## Computed values of electron–phonon coupling constant and elastic constant C13 for crystals of space group R-3m

The following table contains the electron–phonon coupling constant and elastic constant C13 of 11 crystals of space group R-3m. All values are calculated, using PBEsol in the unnamed code.

| crystal | electron–phonon coupling λ | C13 (GPa) |
|---|---|---|
| NbAlC2 | 0.509 | 132.4 |
| AlCu | 0.317 | 71.9 |
| Pd5Pt3 | 0.360 | 175.4 |
| TaNbC2 | 0.755 | 213.6 |
| Zn2InN | 0.809 | 46.8 |
| Zr3Mo2 | 0.785 | 89.9 |
| TaAlC2 | 0.442 | 133.6 |
| Sc2GeTe | 0.123 | 53.7 |
| Hf2Al3Pd | 0.346 | 88.6 |
| In2AsP | 0.932 | 62.5 |
| Ta2Nb3 | 0.954 | 159.6 |

For these crystals, knowing the electron–phonon coupling constant gives little indication of the elastic constant C13. The 4 crystals that contain aluminium have a mean electron–phonon coupling constant of 0.403, the remaining ones a mean of 0.674.